Each of the 11 crystals that contain sulfur below was calculated with SevenNet-l3i5 in SevenNet, and the table gives the resulting elastic constant C12, elastic constant C13 and elastic constant C33. Whether every crystal listed here can actually be made is not something these calculations tell us. Some are known only on paper.

```
crystal    structure  C12 (GPa)  C13 (GPa)  C33 (GPa)
Cs3CuS      P6_3/mmc         18      19.34       42.5
CaYAsS        P4/mmm         53      26.70      132.6
Mg4TeSeS2       P3m1         37      29.18       69.4
MgHg2SeS2       P3m1         36      31.06       73.2
RbLaSn2S6     P4/mmm         41      32.82      119.7
Hg2SeS        P6_3mc         40      33.27       71.6
Pb3TeSeS        P3m1         27      34.83       62.1
BePbS2          R-3m         95      45.09      153.5
LaCeTa2S2       P4mm        105      56.13       93.6
HfSnS4       P-42_1m        285      58.90      125.7
HfGeS4        I4_1/a         72      69.58      128.7
```

- As a tendency, the crystals with the higher elastic constants C13 are also those with the higher elastic constants C12, with some exceptions.
- One case against the tendency: Pb3TeSeS has an elastic constant C13 of 34.83 GPa and CaYAsS one of 26.70 GPa, but the elastic constant C12 of Pb3TeSeS (27 GPa) is lower than that of CaYAsS (53 GPa).
- The highest elastic constant C13 in the set belongs to HfGeS4 at 69.58 GPa, the lowest to Cs3CuS at 19.34 GPa.